Calculated formation energy and longitudinal speed of sound for crystals that contain cadmium

For 8 crystals that contain cadmium, formation energy and longitudinal speed of sound were calculated with PBEsol using GPAW. The results are given below.

| crystal | formation energy (eV/atom) | longitudinal speed of sound (km/s) |
|---|---|---|
| CsCdI3 (cubic perovskite) | -1.133 | 2.698 |
| ZnCdHgTe3 (P3m1) | -0.298 | 3.171 |
| Y4CdHg3 (Im-3m) | -0.553 | 3.476 |
| MgCd (R-3m) | -0.061 | 3.560 |
| NaCdP (P6_3mc) | -0.252 | 3.866 |
| Al2Cd (Immm) | 0.117 | 4.224 |
| CdSn3S4 (Pm-3m) | -0.468 | 4.294 |
| CdSnO3 (R3c) | -1.487 | 5.930 |

In this set of crystals, formation energy shows no clear dependence on longitudinal speed of sound. The highest formation energy in the table belongs to Al2Cd (0.117 eV/atom), the lowest to CdSnO3 (-1.487 eV/atom).